We calculated the minimum direct gaps of 7 crystals that contain fluorine with PBE0@PBE in GPAW and list the results below. Structural relaxation preceded these calculations and used PBE. The column of mean atomic mass is fixed by the composition and does not depend on the calculations.

| crystal | minimum direct gap (eV) | mean atomic mass (u) |
|---|---|---|
| SrPbF4 | 7.11 | 61.80 |
| Na4PdPtF12 | 4.47 | 34.52 |
| Li4PdPtF12 | 4.54 | 30.96 |
| Cs4PdPtF12 | 4.56 | 58.95 |
| Rb4PdPtF12 | 4.56 | 48.41 |
| Cs2IF | 5.29 | 102.93 |
| K4PdPtF12 | 4.53 | 38.10 |

At the top of the minimum direct gap scale stands SrPbF4 with 7.11 eV, at the bottom Na4PdPtF12 with 4.47 eV. Crystals with a larger minimum direct gap tend to have a higher mean atomic mass as well.

The trend does not hold for SrPbF4 relative to Cs2IF. The minimum direct gap is larger for SrPbF4 (7.11 eV) than for Cs2IF (5.29 eV), while the mean atomic mass is lower for SrPbF4 (61.80 u) than for Cs2IF (102.93 u). Replacing one element by its heavier group neighbours does not shift the minimum direct gap steadily either way: Li4PdPtF12 4.54 eV, Na4PdPtF12 4.47 eV, K4PdPtF12 4.53 eV, Rb4PdPtF12 4.56 eV, Cs4PdPtF12 4.56 eV.